This table lists the mean nearest-neighbour distance and bulk modulus of 18 crystals that contain molybdenum. We calculate all values with SevenNet-0 in SevenNet.

| crystal | mean nearest-neighbour distance (Å) | bulk modulus (GPa) |
|---|---|---|
| WMo2N3 (P-3m1) | 2.187 | 373.5 |
| VMo2N (P6_3/mmc) | 2.290 | 317.2 |
| WMo (CsCl type) | 2.753 | 281.4 |
| Ni2RhIrMo12 (Fm-3) | 2.541 | 263.9 |
| RuW2MoC4 (Pmm2) | 2.175 | 262.7 |
| NbWMo2 (Heusler) | 2.777 | 257.0 |
| W2Mo4Si3C3 (P321) | 2.291 | 246.6 |
| TaW2Mo2 (I4/mmm) | 2.724 | 243.3 |
| MoSiO4 (Cmmm) | 1.835 | 234.0 |
| Ta3WMo2 (Amm2) | 2.736 | 229.8 |
| W2MoSi6 (Fmmm) | 2.611 | 215.4 |
| ZrHfW3Mo (R3m) | 2.850 | 211.8 |
| ZrHfW2Mo2 (Imm2) | 2.839 | 205.1 |
| Fe3Mo (Fm-3m) | 2.519 | 200.0 |
| TiRu2MoSi2 (Pmc2_1) | 2.467 | 197.3 |
| Nb2V2WMo (C2/m) | 2.684 | 195.4 |
| Hf2TiMoSi8 (P2) | 2.575 | 148.7 |
| TaV2MoO8 (Cm) | 1.926 | 127.9 |

We see no clear link between the mean nearest-neighbour distance and the bulk modulus across this table. Nearly equal mean nearest-neighbour distances (2.187 Å for WMo2N3, 2.175 Å for RuW2MoC4) go with clearly different bulk moduli (373.5 GPa and 262.7 GPa).